The values in this table come from r2SCAN calculations in VASP and cover the maximum atomic spin moment and maximum gap near the Fermi level of 10 point defects in crystals that contain manganese.

| crystal | crystal structure | defect | max. spin moment of an atom (μB) | max. gap near the Fermi level (eV) |
|---|---|---|---|---|
| MnNiO3 | R-3 | O interstitial, cell of 41 atoms | 2.748 | 1.456 |
| MgMnO3 | R-3 | Sn-doped, cell of 40 atoms | 3.395 | 1.847 |
| MnHO2 | P2_1/c | H vacancy, cell of 31 atoms | 3.697 | 0.375 |
| Mn2O3 | Ia-3 | Mn vacancy (site 1 of 2), cell of 39 atoms | 3.778 | 0.484 |
| K2MnS2 | Ibam | 25% As | 4.216 | 1.051 |
| Na14Mn2O9 | P-3 | O vacancy (site 2 of 3), cell of 24 atoms | 4.334 | 0.453 |
| MnCdSe2 | Cm | H interstitial, cell of 33 atoms | 4.396 | 1.186 |
| Mn3WO6 | R-3 | Ta-doped, cell of 40 atoms | 4.447 | 1.083 |
| MnSnO3 | R-3 | Mn vacancy, cell of 39 atoms | 4.539 | 0.707 |
| ZrMnF6 | Fm-3m | In-doped, cell of 32 atoms | 4.591 | 2.937 |

We find no clear link between the maximum gap near the Fermi level and the maximum atomic spin moment in this set.